Crystals of space group P4/mmm, calculated longitudinal speed of sound and bulk modulus

Calculations with PBEsol in VASP 6.6.1 gave the longitudinal speed of sound and bulk modulus shown here. The set covers 14 crystals of space group P4/mmm.

```
crystal     longitudinal speed of sound (km/s)  bulk modulus (GPa)
Mn2FeNi                                   6.02              190.59
Cs2AgAsCl6                                3.53               29.86
Sr2TeSe                                   3.90               39.61
NbWMo2                                    5.91              268.62
Rb2IBr                                    2.39               12.14
TiNbRu2                                   6.12              245.53
Zr2PN                                     7.17              182.38
Y2GaAg                                    4.26               73.31
ZrHfGe2                                   4.66              123.05
ScZrRu2                                   5.83              182.11
TiTaRu2                                   5.43              253.29
InCu2Au                                   3.91              137.53
NbZn                                      5.49              161.51
BaZrSeO2                                  5.72              107.74
```

Top of the range in bulk modulus: NbWMo2, 268.62 GPa. Bottom: Rb2IBr, 12.14 GPa. A higher longitudinal speed of sound usually goes with a higher bulk modulus in this table. Zr2PN goes against this. Its longitudinal speed of sound is higher than that of NbWMo2 (7.17 km/s against 5.91 km/s). Yet its bulk modulus is lower (182.38 GPa against 268.62 GPa). Among the 3 crystals that contain ruthenium, the mean bulk modulus is 226.98 GPa. Among the others it is 120.58 GPa.